I've put the change in volume per atom and distance to the site's neighbours of 11 cadmium-doped crystals into the table below. The figures come from PET-OMat-S calculations run in UPET 0.3.1.

```json
[
  {"crystal": "Ag3Sn", "crystal structure": "Pmmn", "defect": "Cd-doped, cell of 32 atoms", "change in volume (%)": 0.92, "mean distance to neighbours (Å)": 3.05},
  {"crystal": "Ca2Cu6P5", "crystal structure": "I4/mmm", "defect": "Cd-doped, cell of 26 atoms", "change in volume (%)": 0.46, "mean distance to neighbours (Å)": 3.06},
  {"crystal": "GaCo", "crystal structure": "CsCl type", "defect": "Cd-doped, cell of 32 atoms", "change in volume (%)": 1.61, "mean distance to neighbours (Å)": 2.60},
  {"crystal": "Cu2AgSn", "crystal structure": "P-6m2", "defect": "Cd-doped, cell of 32 atoms", "change in volume (%)": -0.16, "mean distance to neighbours (Å)": 2.72},
  {"crystal": "Sc2O3", "crystal structure": "C2/m", "defect": "Cd-doped, cell of 45 atoms", "change in volume (%)": 1.59, "mean distance to neighbours (Å)": 2.31},
  {"crystal": "VAl3O6", "crystal structure": "R3", "defect": "Cd-doped, cell of 40 atoms", "change in volume (%)": 1.70, "mean distance to neighbours (Å)": 2.26},
  {"crystal": "BAs", "crystal structure": "zinc blende", "defect": "Cd-doped, cell of 54 atoms", "change in volume (%)": 3.24, "mean distance to neighbours (Å)": 2.42},
  {"crystal": "MgCO3", "crystal structure": "R-3c", "defect": "Cd-doped, cell of 40 atoms", "change in volume (%)": 3.21, "mean distance to neighbours (Å)": 2.30},
  {"crystal": "Ga6SbAs5", "crystal structure": "P3m1", "defect": "Cd-doped, cell of 36 atoms", "change in volume (%)": 0.89, "mean distance to neighbours (Å)": 2.63},
  {"crystal": "Au2P3", "crystal structure": "C2/m", "defect": "Cd-doped, cell of 30 atoms", "change in volume (%)": 1.15, "mean distance to neighbours (Å)": 2.51},
  {"crystal": "InCuO2", "crystal structure": "P6_3/mmc", "defect": "Cd-doped, cell of 32 atoms", "change in volume (%)": 1.60, "mean distance to neighbours (Å)": 2.13}
]
```

Cd-doped Ca2Cu6P5 has the largest distance to the site's neighbours in the table, at 3.06 Å, and Cd-doped InCuO2 the smallest, at 2.13 Å. If you compare two crystals, the one with the larger distance to the site's neighbours usually has the smaller change in volume per atom. Take Cd-doped BAs and Cd-doped InCuO2, which do not fit: the distance to the site's neighbours of Cd-doped BAs is larger (2.42 Å, against 2.13 Å for Cd-doped InCuO2), whilst its change in volume per atom is larger (3.24 %, against 1.60 %).